Calculated maximum gap near the Fermi level and maximum atomic spin moment of point defects in crystals that contain nitrogen

The table lists the maximum gap near the Fermi level and maximum atomic spin moment of 7 point defects in crystals that contain nitrogen, calculated with DD-RSH-CAM in the unnamed plane-wave code. Before these calculations, each structure was relaxed with r2SCAN.

```
crystal   crystal structure                      defect  max. gap near the Fermi level (eV)  max. spin moment of an atom (μB)
AgBC4N4               P-43m  Zn-doped, cell of 40 atoms                               5.318                              0.74
SrN6                   Fddd   S-doped, cell of 42 atoms                               5.003                              0.23
GaN                wurtzite  Pt-doped, cell of 36 atoms                               2.664                              1.32
Zn2GaNO2             Cmc2_1  Pb-doped, cell of 36 atoms                               1.327                              0.23
ZnSiN2               Pna2_1  In-doped, cell of 32 atoms                               3.519                              0.38
Ge3N4                P6_3/m  Zn-doped, cell of 42 atoms                               1.335                              0.67
BeSiN2               Pna2_1  In-doped, cell of 32 atoms                               5.458                              0.45
```

For In-doped BeSiN2 the maximum gap near the Fermi level is 5.458 eV, the largest maximum gap near the Fermi level listed. For Pb-doped Zn2GaNO2 it is 1.327 eV, the smallest maximum gap near the Fermi level listed. No trend links the maximum gap near the Fermi level to the maximum atomic spin moment among the listed crystals.